Using FLEUR at the PW91 level, we calculated the degree of spin polarisation near the Fermi level and net spin moment per atom of 8 crystals of four elements. The results are tabulated below. Before these calculations, all structures had been relaxed with PBEsol.

```
crystal            degree of spin polarisation (%)  net moment per atom (μB)
Al4CoCu2Ir (P4mm)                                1                       0.1
CoAg4PdSn2 (Pm)                                 31                       0.1
TiVCN (P3m1)                                    17                       0.1
CaTiCd4Sb4 (P2/m)                               76                       0.2
SrFePbBi (I4/mmm)                               33                       0.6
Mn2GaNiN (P4/mmm)                                1                       0.7
MnNi3PdPt3 (P4mm)                                3                       0.7
MnAgPtPb (F-43m)                                24                       1.1
```

The mean net spin moment per atom is 0.8 μB among the 3 crystals that contain manganese and 0.2 μB among the rest. Sorting by degree of spin polarisation near the Fermi level does not bring the net spin moment per atom into any recognisable order.